How films that contain sulfur compare: surface energy and mean nearest-neighbour distance

UPET was used to compute the surface energy and mean nearest-neighbour distance of 17 films that contain sulfur with PET-OMat-S. The table collects the results.

```
crystal	crystal structure	film	surface energy (J/m²)	mean nearest-neighbour distance (Å)
Pb5Se4S(110)	I4/mmm	6.1 Å	0.098	2.799
PbS(11-20)	P6_3mc	8.2 Å	0.267	2.703
NaBiSeS(11-20)	R3m	6.1 Å	0.534	2.693
GeSnTeS(010)	Cm	8.4 Å	0.212	2.602
ZrS(10-10)	NiAs type	11.6 Å	1.003	2.591
K2TaAgS4(010)	Fddd	6.8 Å	0.139	2.536
CdHgSeS(11-20)	R3m	4.2 Å	0.159	2.526
CdS(110)	zinc blende	10.3 Å	0.357	2.523
KMnS2(001)	C2/c	9.7 Å	0.518	2.437
ZnCd2Hg2S5(100)	Imm2	4.1 Å	0.209	2.425
Mg2InCuS4(100)	I-42m	8.4 Å	1.016	2.404
MgS(10-10)	P6_3mc	10.5 Å	0.839	2.385
NbVS4(010)	Cmmm	12.4 Å	0.171	2.335
Zn4SeS3(11-20)	P3m1	5.7 Å	0.376	2.314
Cu2GeSe2S(100)	Cmc2_1	17.3 Å	0.145	2.312
MgZn4S5(100)	Imm2	5.7 Å	0.474	2.310
AgGaS2(110)	I-42d	4.1 Å	0.276	2.286
```

The surface energy ranges from 0.098 J/m² for Pb5Se4S(110) up to 1.016 J/m² for Mg2InCuS4(100). The mean nearest-neighbour distance and the surface energy vary here without a clear connection.